For 18 films with (11-20) faces, the mean nearest-neighbour distance, band gap and surface energy were calculated with PBEsol using GPAW 26.7.0, and the results are collected in the table below.

\begin{tabular}{lrrrrr}
\hline
crystal & crystal structure & film & mean nearest-neighbour distance (Å) & band gap (eV) & surface energy (J/m²) \\
\hline
NbS(11-20) & WC type & 6.5 Å & 2.44 & 0.0 & 1.5 \\
Sn3Te2Se(11-20) & P-3m1 & 8.7 Å & 2.86 & 0.4 & 0.3 \\
Si3C(11-20) & R3m & 5.0 Å & 1.98 & 0.0 & 1.2 \\
TiNbC2(11-20) & R-3m & 4.6 Å & 2.13 & 0.0 & 3.8 \\
HgTe(11-20) & wurtzite & 11.5 Å & 2.77 & 0.7 & 0.2 \\
CoRh(11-20) & R-3m & 9.1 Å & 2.48 & 0.0 & 2.6 \\
GaInSb2(11-20) & P3m1 & 4.4 Å & 2.65 & 1.3 & 0.4 \\
ZnCuSe2(11-20) & R3m & 7.8 Å & 2.33 & 0.0 & 0.5 \\
Al3NiPt(11-20) & P3m1 & 4.1 Å & 2.47 & 0.0 & 1.7 \\
SiC(11-20) & P3m1 & 9.3 Å & 1.74 & 0.0 & 2.7 \\
VReB4(11-20) & P-6m2 & 4.3 Å & 1.84 & 0.0 & 3.7 \\
Y2PdPtBi2(11-20) & R3m & 7.0 Å & 2.80 & 0.0 & 1.2 \\
Al2InAs3(11-20) & P3m1 & 4.1 Å & 2.44 & 1.7 & 0.6 \\
GaAlAs2(11-20) & R3m & 10.1 Å & 2.45 & 0.7 & 0.8 \\
Si4Ge2SnC3(11-20) & P3m1 & 6.9 Å & 1.98 & 0.0 & 0.8 \\
SrMn2As2(11-20) & P-3m1 & 4.0 Å & 2.48 & 0.0 & 0.9 \\
TaP(11-20) & WC type & 6.6 Å & 2.46 & 0.0 & 2.8 \\
GeTe(11-20) & R3m & 22.9 Å & 2.77 & 0.4 & 0.4 \\
\hline
\end{tabular}

The highest surface energy here is that of TiNbC2(11-20), 3.8 J/m², and the lowest is found for HgTe(11-20), 0.2 J/m². As the surface energy becomes higher, the band gap mostly becomes smaller, with some exceptions.

The trend does not hold everywhere. Compare Al2InAs3(11-20) and Sn3Te2Se(11-20), with a surface energy of 0.6 J/m² and 0.3 J/m² respectively. Although Al2InAs3(11-20) has the higher surface energy, its band gap of 1.7 eV is larger than the 0.4 eV found for Sn3Te2Se(11-20). For the 3 crystals that contain tellurium, the mean surface energy comes to 0.3 J/m². For all other crystals it is 1.7 J/m².